For 6 crystals of four elements, the formation energy, net spin moment per atom and degree of spin polarisation near the Fermi level were calculated with PBEsol, using Quantum ESPRESSO 7.5, and are given below.

| crystal | structure | formation energy (eV/atom) | net moment per atom (μB) | degree of spin polarisation (%) |
|---|---|---|---|---|
| Sr2CdOsO6 | Fm-3m | -1.8548 | 0.200 | 95.8 |
| Sr2MnAlO6 | P4/mmm | -2.5691 | 0.228 | 66.4 |
| Ta4Fe2IrOs | R-3m | -0.2331 | 0.433 | 28.2 |
| V2MnRuO6 | R3 | -1.8282 | 0.700 | 94.4 |
| FeCo2Ni4Ag | Pmm2 | 0.1227 | 1.044 | 67.4 |
| Mn2AgAuAs2 | P-4m2 | 0.1309 | 1.169 | 13.7 |

The formation energy tended to follow the net spin moment per atom. Crystals whose net spin moment per atom was larger generally showed a higher formation energy. The tendency did not hold for Sr2MnAlO6 and Sr2CdOsO6. Sr2MnAlO6 had a net spin moment per atom of 0.228 μB and a formation energy of -2.5691 eV/atom, while Sr2CdOsO6 had 0.200 μB and -1.8548 eV/atom, so the larger net spin moment per atom came with the lower formation energy. The calculated formation energy was highest for Mn2AgAuAs2 (0.1309 eV/atom) and lowest for Sr2MnAlO6 (-2.5691 eV/atom). Splitting the table into the 3 crystals that contain oxygen and the rest gave mean formation energies of -2.0840 eV/atom and 0.0068 eV/atom.